For 6 crystals that contain zirconium, we calculated the Fermi velocity, bulk modulus and volume per atom with PBEsol, using ABINIT 10.8.3, and the results are collected in the table below.

```
crystal             mean Fermi velocity (×10⁵ m/s)  bulk modulus (GPa)  volume per atom (Å³)
ZrTaCN (P4/mmm)                                8.9               301.9                11.372
ZrN (rock salt)                               10.3               270.2                11.804
ZrC (rock salt)                                5.6               236.8                12.738
ZrOs (CsCl type)                               9.4               225.2                17.120
LiZr (CsCl type)                               3.3                61.2                18.343
Zr3Hf (Cu3Au type)                             4.6               100.5                22.105
```

As a rule, though not without exceptions, a higher bulk modulus goes along with a higher Fermi velocity in this set. The trend does not hold for ZrTaCN and ZrN. Although the bulk modulus of ZrTaCN, 301.9 GPa, is higher than that of ZrN, 270.2 GPa, its Fermi velocity is lower, at 8.9 ×10⁵ m/s against 10.3 ×10⁵ m/s. The highest Fermi velocity in the table belongs to ZrN (10.3 ×10⁵ m/s), and the lowest belongs to LiZr (3.3 ×10⁵ m/s).